# Tabulated lattice parameter a, shear modulus and bulk modulus for crystals of space group Fd-3m

Calculated values of the lattice parameter a, shear modulus and bulk modulus are given below for 6 crystals of space group Fd-3m. They were obtained with rigid-ion Morse, using LAMMPS 22 Jul 2025. The mean atomic mass is included for comparison. It is obtained from the formula rather than from the calculations.

| crystal | a (Å) | shear modulus (GPa) | bulk modulus (GPa) | mean atomic mass (u) |
|---|---|---|---|---|
| SiO2 | 7.4184 | 53.03 | 130.79 | 20 |
| GeO2 | 7.9327 | 33.35 | 116.88 | 35 |
| TiO2 | 8.2358 | 25.01 | 92.12 | 27 |
| SnO2 | 8.8599 | 14.16 | 76.47 | 50 |
| Sc2Ti2O7 | 9.9190 | 79.56 | 183.93 | 27 |
| Sc2Sn2O7 | 10.2322 | 95.86 | 157.29 | 40 |

The values of the shear modulus extend from 14.16 GPa, obtained for SnO2, up to 95.86 GPa, obtained for Sc2Sn2O7. A tendency is seen for the bulk modulus to increase with the shear modulus: crystals with a higher shear modulus mostly show a higher bulk modulus. Comparison of Sc2Sn2O7 with Sc2Ti2O7 shows a departure from this pattern. The shear modulus of Sc2Sn2O7 is higher (95.86 GPa compared with 79.56 GPa), whereas its bulk modulus is lower (157.29 GPa compared with 183.93 GPa). In the series SiO2 53.03 GPa, GeO2 33.35 GPa, SnO2 14.16 GPa, in which a single element is replaced by the next one down its group, the shear modulus falls at each step.